For 9 crystals of space group Cm that contain arsenic, we calculated the bulk modulus, shear modulus and mean nearest-neighbour distance with PET-OMat-S, using UPET. The results are collected in the table below.

| crystal | bulk modulus (GPa) | shear modulus (GPa) | mean nearest-neighbour distance (Å) |
|---|---|---|---|
| Ga8In2Sb5As5 | 48.0 | 29 | 2.5670 |
| TiAlIn4As5P | 53.8 | 22 | 2.5599 |
| Al2Ga3Sb2As2P | 56.5 | 35 | 2.4949 |
| AlGa5As6 | 60.5 | 39 | 2.4874 |
| AlGa3SbAs2P | 59.3 | 37 | 2.4736 |
| Ag2As2Se3S3 | 16.9 | 4 | 2.4014 |
| Al4GaBAs6 | 72.1 | 43 | 2.3502 |
| AlGa5As2N4 | 109.9 | 59 | 2.0517 |
| Ga4In2AsN5 | 116.8 | 60 | 2.0490 |

The bulk modulus and the shear modulus broadly rise together: a higher bulk modulus usually goes with a higher shear modulus. Compared with Ga8In2Sb5As5, TiAlIn4As5P has a higher bulk modulus (53.8 GPa versus 48.0 GPa) but a shear modulus that is lower (22 GPa versus 29 GPa), contrary to the general tendency.